Listed here are net spin moment per atom, volume per atom and basal-plane Drude plasma energy for 6 crystals of three elements. They were obtained from calculations with VASP 6.6.1 at the PBEsol level. Unlike the other columns, the mean atomic mass is obtained from the formula and not computed.

```
crystal,mean atomic mass (u),net moment per atom (μB),volume per atom (Å³),basal-plane Drude plasma energy (eV)
CaCo2P2 (I4/mmm),44.0,0.213,13.604,3.67
FeNi2Au (R-3m),92.6,0.992,12.595,6.68
Ti2VFe3 (P-3m1),52.4,0.096,12.017,3.90
Co2NiIr (P-6m2),92.2,1.111,11.677,6.01
CoNiCu2 (I-4m2),61.2,0.516,10.847,5.84
Fe2CoNi (I4/mmm),57.3,1.765,10.771,6.16
```

There is a tendency for the basal-plane Drude plasma energy to be higher in crystals whose mean atomic mass is higher, with some exceptions. Co2NiIr and Fe2CoNi do not follow this tendency. Co2NiIr has the higher mean atomic mass (92.2 u against 57.3 u), but its basal-plane Drude plasma energy (6.01 eV) is lower than that of Fe2CoNi (6.16 eV).